The table covers 17 point defects in crystals that contain zinc. Each row gives gap between filled and empty levels and outward shift of the neighbours as calculated with PBE, using VASP.

```
crystal,crystal structure,defect,gap between filled and empty levels (eV),mean outward shift of neighbours (Å)
ZnHgS2,R3m,"Hg vacancy (site 1 of 2), cell of 31 atoms",0.000,-0.221
ZnCoO3,R-3,"Co-on-Zn antisite, cell of 40 atoms",0.000,-0.116
ZnSiO3,Imm2,"O vacancy (site 2 of 4), cell of 29 atoms",1.787,-0.076
Mg3Zn4O7,R3m,"O vacancy (site 4 of 7), cell of 41 atoms",0.757,-0.067
Mg4ZnSe5,I4/m,"Zn-on-Mg antisite, cell of 30 atoms",0.828,-0.033
Mg2Zn2CdO5,R3m,"O vacancy (site 3 of 5), cell of 29 atoms",0.000,-0.021
Mg2Zn2HgTe5,R3m,"Mg-on-Te antisite (site 1 of 5), cell of 30 atoms",0.327,-0.019
ZnAl6SnN8,Pm,"N vacancy (site 2 of 6), cell of 31 atoms",0.000,0.052
Zn2CdTe3,P3m1,"Cd-on-Te antisite (next to 1 Cd and 3 Zn), cell of 24 atoms",0.063,0.056
MgZnH4O4,–,"H vacancy (site 1 of 2), sheet, cell of 19 atoms",0.000,0.073
MgZn2CdTe2Se2,Cmm2,"Mg-on-Zn antisite, cell of 32 atoms",0.970,0.090
MgZn2SeS2,P3m1,"Se-on-Mg antisite, +1.5% biaxial strain in the (0001) plane, cell of 24 atoms",0.902,0.128
Mg4ZnO5,R-3m,"Mg vacancy (site 2 of 2), cell of 39 atoms",0.000,0.132
Mg2Zn3CdO6,Cm,"Cd-on-Mg antisite (site 1 of 2), cell of 24 atoms",0.640,0.177
ZnCdSn2O6,R3,"Sn vacancy (site 1 of 2), cell of 39 atoms",0.000,0.218
MgZn2O3,Cmc2_1,"Mg vacancy, cell of 23 atoms",0.000,0.223
Mg3Zn5O8,Pm,"Mg vacancy (site 3 of 3), cell of 31 atoms",0.000,0.265
```

The outward shift of the neighbours ranges from -0.221 Å for the Hg vacancy in ZnHgS2 up to 0.265 Å for the Mg vacancy in Mg3Zn5O8. Sorting by gap between filled and empty levels does not bring the outward shift of the neighbours into any clear order in this set.